# Computed volume per atom and formation energy for a set of crystals that contain ruthenium

Calculated values of the volume per atom and formation energy are presented for 13 crystals that contain ruthenium. The calculations were carried out with VASP 6.6.1 at the PBE level. Values of the mean atomic mass are derived from the formula rather than from the calculations.

```
crystal	volume per atom (Å³)	mean atomic mass (u)	formation energy (eV/atom)
Ni2Ru (antifluorite)	14.84	72.8	0.74
FeRu (CsCl type)	12.89	78.5	0.18
Tb2Cr3Ru (Ama2)	17.79	95.8	0.13
CrRu6Mo (Pmm2)	13.79	94.3	0.00
In3Ru (P4_2/mnm)	23.14	111.4	-0.14
RuP2 (Immm)	15.03	54.3	-0.23
RuSi (NiAs type)	14.34	64.6	-0.39
Co4RuSi10 (C2/m)	13.19	41.2	-0.42
CoIrRuSi6 (Imm2)	14.29	57.9	-0.43
Al3NiRu2 (Pmmm)	13.09	57.0	-0.71
Ba2Ru2N3F3 (Fmm2)	19.56	57.6	-1.38
AlRuBi2O6 (Pmm2)	12.33	64.2	-1.41
VRuO4 (P-42_1m)	10.22	36.0	-1.74
```

Across the table, the formation energy spans from -1.74 eV/atom in VRuO4 up to 0.74 eV/atom in Ni2Ru. In broad terms, the mean atomic mass tends to be higher where the formation energy is higher. Comparing Ni2Ru with In3Ru illustrates a departure from the trend. With a formation energy of 0.74 eV/atom against -0.14 eV/atom, Ni2Ru might be expected to follow the pattern, yet its mean atomic mass of 72.8 u is lower than the 111.4 u found for In3Ru.

PBE is known to overestimate volumes slightly, which results in densities marginally below experimental values.